# Films with (100) faces: density of states near the Fermi level, work function and net spin moment per atom

We use SIESTA with PW91 to calculate the density of states near the Fermi level, work function and net spin moment per atom of 6 films with (100) faces. The table shows the results. The calculations use crystal structures that we relax beforehand with PBEsol.

```
crystal	crystal structure	film	DOS within 0.2 eV of the Fermi level (states/eV per atom)	work function (eV)	net moment per atom (μB)
KMnCoAs2(100)	I-4m2	5.7 Å	0.5	3.1	0.7
Co6Pd(100)	C2/m	11.7 Å	1.2	4.1	1.5
Sr2HfRuO6(100)	I4/m	8.4 Å	0.2	4.1	0.2
FeNi3(100)	Pmmn	4.0 Å	1.2	4.9	1.2
TiVO4(100)	P-42_1m	4.6 Å	0.3	5.1	0.2
VO2(100)	P4_2/mnm	4.5 Å	0.4	5.4	0.3
```

The density of states near the Fermi level and the net spin moment per atom mostly rise together: a higher density of states near the Fermi level usually comes with a larger net spin moment per atom.